Maximum gap near the Fermi level and substitution energy of titanium-doped crystals: calculated values

This table gathers maximum gap near the Fermi level and substitution energy for 7 titanium-doped crystals. All of them came from PBEsol calculations run in GPAW.

```
crystal	crystal structure	defect	max. gap near the Fermi level (eV)	substitution energy (eV)
ZrVF6	Fm-3m	Ti-doped, cell of 32 atoms	0.28	-0.917
VOF	R-3m	Ti-doped, cell of 24 atoms	0.53	-1.617
NbCuO3	R-3c	Ti-doped, cell of 40 atoms	0.55	-0.243
Li2VCuS4	P-42m	Ti-doped, cell of 32 atoms	1.21	-0.044
ScAlIn2O6	R3	Ti-doped, cell of 40 atoms	2.78	2.001
YNbO4	P2/c	Ti-doped, cell of 24 atoms	3.39	1.903
ZrO2	P4_2/nmc	Ti-doped, cell of 24 atoms	3.52	1.486
```

Among these crystals, Ti-doped ScAlIn2O6 had the highest substitution energy, at 2.001 eV, and Ti-doped VOF the lowest, at −1.617 eV. Where the substitution energy was higher, the maximum gap near the Fermi level was usually larger too. A counterexample came from Ti-doped ScAlIn2O6 and Ti-doped ZrO2: with 2.001 eV the substitution energy of Ti-doped ScAlIn2O6 was higher than the 1.486 eV of Ti-doped ZrO2, but its maximum gap near the Fermi level of 2.78 eV was smaller than 3.52 eV. For the 3 crystals that contain vanadium, the average substitution energy was −0.859 eV. The remaining crystals averaged 1.287 eV.